This table covers 9 crystals of three elements. Its columns show the elastic constant C44 and effective hole mass. Each value is the result of a calculation with PBE, done in the unnamed plane-wave code.

| crystal | structure | C44 (GPa) | hole mass (mₑ) |
|---|---|---|---|
| ScAlO3 | cubic perovskite | 125 | 0.649 |
| Ag4SO | P-43m | 1 | 0.534 |
| NbAu3Se4 | P-43m | 13 | 0.438 |
| Y3GaN4 | P-43m | 49 | 1.499 |
| TiNiGe | half-Heusler | 93 | 0.872 |
| LiBiO3 | R-3 | 0 | 4.170 |
| Si5SnC6 | P3m1 | 128 | 0.618 |
| VCoSi | half-Heusler | 112 | 0.699 |
| Ge4TeSe3 | R3m | 25 | 0.299 |

There is no obvious pattern between the effective hole mass and the elastic constant C44 in these data. At the top for effective hole mass stands LiBiO3, with 4.170 mₑ. At the bottom stands Ge4TeSe3, with 0.299 mₑ. Split the table in two. The 3 crystals that contain oxygen average 1.784 mₑ in effective hole mass, the rest 0.738 mₑ.